The table lists 10 crystals of space group Pmmm with their density and mean nearest-neighbour distance. We calculated these values with r2SCAN, using the unnamed plane-wave code.

```
crystal	density (g/cm³)	mean nearest-neighbour distance (Å)
Na3InSe2	3.0	2.774
ScAl2InN4	5.4	2.159
Zr3NbSi4	5.6	2.679
ZrHfSiGeO8	6.4	1.917
Ti3MoN4	6.4	2.107
Ti3NbMn4	7.1	2.566
ZnCd3O4	7.9	2.252
ZrHfTa2O8	8.6	2.047
Mn2PdPt	11.5	2.710
Zn2NiPt	12.3	2.559
```

In this set, the mean nearest-neighbour distance does not follow the density in any clear way. Among these crystals, the density is highest for Zn2NiPt (12.3 g/cm³). It is lowest for Na3InSe2 (3.0 g/cm³).